Computed density and elastic constant C44 of crystals of space group F-43m

PET-MAD-S 1.6 calculations in UPET gave the density and elastic constant C44 listed here for 12 crystals of space group F-43m.

| crystal | density (g/cm³) | C44 (GPa) |
|---|---|---|
| Mg2ZnTl | 6.17 | 0.29 |
| Ag2HgGe | 10.49 | 7.90 |
| CsRbInAgI6 | 4.84 | 8.81 |
| CsRbInAgCl6 | 3.78 | 11.27 |
| CsRbInAgF6 | 5.06 | 12.00 |
| NaTlGeF6 | 4.86 | 14.57 |
| CsNaGeF6 | 3.73 | 15.23 |
| Na2CdSi | 3.79 | 19.67 |
| TiSiO4 | 1.90 | 34.52 |
| TiAlAgPd | 7.65 | 61.93 |
| TiCu4Ag | 8.67 | 78.93 |
| AlCu2Ag | 8.01 | 84.61 |

In density, the table spanned 1.90 g/cm³ (TiSiO4) to 10.49 g/cm³ (Ag2HgGe). The density and the elastic constant C44 did not follow each other in any clear way here.